Calculated values of maximum atomic spin moment and gap between filled and empty levels are tabulated for 14 point defects in crystals that contain hydrogen. The method is HSE06 and the program VASP. All structures were first relaxed using PBE.

```
crystal    crystal structure                                       defect  max. spin moment of an atom (μB)  gap between filled and empty levels (eV)
FeH4Cl2O2               C2/m                                        25% N                               4.0                                      2.26
LiHF2                   R-3m                    O-doped, cell of 32 atoms                               0.8                                      2.08
InHF2                 P4/mmm                                        25% O                               0.8                                      1.95
SrMg2FeH8              P-3m1   H vacancy (next to 1 Fe), cell of 35 atoms                               0.7                                      2.26
ScHO2                   Pnma                 Sc vacancy, cell of 31 atoms                               0.6                                      1.41
ZrV2H2O6                   –           V vacancy, sheet, cell of 32 atoms                               0.5                                      2.41
LiHS                    Pcca    H vacancy (site 2 of 2), cell of 47 atoms                               0.5                                      1.57
RbNaHI                  P4mm                                       25% Te                               0.5                                      0.00
NaTeH6O6F                 R3             H interstitial, cell of 31 atoms                               0.2                                      1.48
LiH2N                    I-4  Li vacancy (14-fold site), cell of 31 atoms                               0.2                                      0.00
SrGaSnH                 P3m1                   Bi-doped, cell of 36 atoms                               0.1                                      0.00
RbKH2                   R-3m                 Rb vacancy, cell of 27 atoms                               0.1                                      0.17
LiMgH3                   R3c          Li-on-Mg antisite, cell of 70 atoms                               0.1                                      0.19
Sr2H3I                 P-3m1   H vacancy (12-fold site), cell of 23 atoms                               0.0                                      0.41
```

On the whole, the gap between filled and empty levels is larger where the maximum atomic spin moment is larger. The tendency does not hold for InHF2 with 25% O and the V vacancy in ZrV2H2O6. Although InHF2 with 25% O has the larger maximum atomic spin moment of the two (0.8 μB, 0.5 μB), its gap between filled and empty levels of 1.95 eV is smaller than the 2.41 eV of the V vacancy in ZrV2H2O6.